Computed elastic constant C13, elastic constant C12, shear modulus and elastic constant C33 of crystals that contain germanium

The table below gives the elastic constant C13, elastic constant C12, shear modulus and elastic constant C33 of 10 crystals that contain germanium, all calculated with MACE-MPA-0 in MACE.

```
crystal      structure  C13 (GPa)  C12 (GPa)  shear modulus (GPa)  C33 (GPa)
Ge3Sn2Te4Se        R3m      20.11      19.82                12.56      25.95
Ge7Sn2Pb3         P3m1      31.34      34.48                13.37      58.56
Ge3Pb            P-6m2      28.78      36.82                17.31      79.62
Ge5Pb2C           P3m1      40.74      36.33                18.75      98.46
GeO2            P3_121      26.75      23.03                26.09     102.57
GeSnSeS         P4/mmm      18.46      65.47                25.71     146.35
Mn3FeGe4            R3      59.13      62.07                71.38     203.77
Pd3Pt3Si2Ge        P-6     156.03     170.11                45.36     206.73
Ti3Ni3SiGe2        P-6     132.58      94.16                73.86     245.35
NbWGe4          P4/mmm      84.78     115.10               108.78     341.76
```

There is a tendency for the elastic constant C12 to be higher in crystals whose elastic constant C33 is higher. Not every pair follows the tendency. GeO2 has a higher elastic constant C33 than Ge3Pb (102.57 GPa against 79.62 GPa), yet its elastic constant C12 of 23.03 GPa is lower than the 36.82 GPa of Ge3Pb. For the 3 crystals that contain lead, the elastic constant C12 averages 35.88 GPa. The remaining crystals average 78.54 GPa. With elastic constants C33 of 203.77 GPa and 206.73 GPa, Mn3FeGe4 and Pd3Pt3Si2Ge are close in elastic constant C33, yet their elastic constants C12 of 62.07 GPa and 170.11 GPa are not. Of the crystals in the table, Pd3Pt3Si2Ge has the highest elastic constant C12, 170.11 GPa, and Ge3Sn2Te4Se the lowest elastic constant C12, 19.82 GPa.